## Calculated mean nearest-neighbour distance and minimum direct gap for crystals that contain gold

The table lists the mean nearest-neighbour distance and minimum direct gap of 8 crystals that contain gold, calculated with MS2 in GPAW. The column for mean atomic mass followed from the composition alone and did not depend on the calculations.

| crystal | structure | mean nearest-neighbour distance (Å) | mean atomic mass (u) | minimum direct gap (eV) |
|---|---|---|---|---|
| ScAuSi | half-Heusler | 2.66 | 90.0 | 1.6 |
| AuSbS2 | P3m1 | 2.45 | 95.7 | 0.6 |
| ScAuGe | half-Heusler | 2.69 | 104.9 | 0.8 |
| TiGaAu | half-Heusler | 2.61 | 104.9 | 1.0 |
| KAuSe | Cmcm | 2.73 | 105.0 | 2.4 |
| ZrGaAu | half-Heusler | 2.70 | 119.3 | 0.7 |
| RbAuSe | Cmcm | 2.79 | 120.5 | 2.3 |
| CsAuSe | Cmcm | 2.85 | 136.3 | 2.2 |

The minimum direct gap ranged from 0.6 eV for AuSbS2 to 2.4 eV for KAuSe. The mean nearest-neighbour distance tended to rise with the minimum direct gap.

The comparison of ScAuSi with ZrGaAu ran counter to this: a minimum direct gap of 1.6 eV against 0.7 eV came with a mean nearest-neighbour distance of 2.66 Å against 2.70 Å, so the mean nearest-neighbour distance of ScAuSi was smaller. Grouping the crystals showed a mean minimum direct gap of 2.3 eV for the 3 that contain selenium, against 0.9 eV for all others. In the series KAuSe 2.4 eV, RbAuSe 2.3 eV, CsAuSe 2.2 eV, where only one element changed down its group, the minimum direct gap dropped with each step.